# Worked example with zinc-doped crystals that contain nitrogen: change in volume per atom, distance to the site's neighbours and density of states near the Fermi level

Below you will find 9 zinc-doped crystals that contain nitrogen. Their change in volume per atom, distance to the site's neighbours and density of states near the Fermi level were calculated with r2SCAN, and the unnamed code was the program used.

| crystal | crystal structure | defect | change in volume (%) | mean distance to neighbours (Å) | DOS within 0.4 eV of the Fermi level (states/eV per atom) |
|---|---|---|---|---|---|
| Mn3N2 | I4/mmm | Zn-doped, cell of 40 atoms | 0.14 | 2.197 | 0.29 |
| Al2Ga4PN5 | P3m1 | Zn-doped, cell of 48 atoms | 0.14 | 2.049 | 0.04 |
| Ti2GaN | P6_3/mmc | Zn-doped, cell of 32 atoms | 0.09 | 2.886 | 0.41 |
| WN | WC type | Zn-doped, cell of 36 atoms | 0.05 | 2.249 | 0.43 |
| MoN | P6_3mc | Zn-doped, cell of 48 atoms | 0.02 | 2.171 | 0.37 |
| AlGaPN | Pmm2 | Zn-doped, cell of 32 atoms | -0.20 | 2.219 | 0.11 |
| NbN | NiAs type | Zn-doped, cell of 36 atoms | -0.22 | 2.251 | 0.25 |
| Sc3InN | Pm-3m | Zn-doped, cell of 35 atoms | -0.69 | 3.108 | 0.43 |
| In6PN5 | P3m1 | Zn-doped, cell of 48 atoms | -1.01 | 2.100 | 0.06 |

It is worth checking whether change in volume per atom and distance to the site's neighbours are related. For these crystals, no clear link can be seen.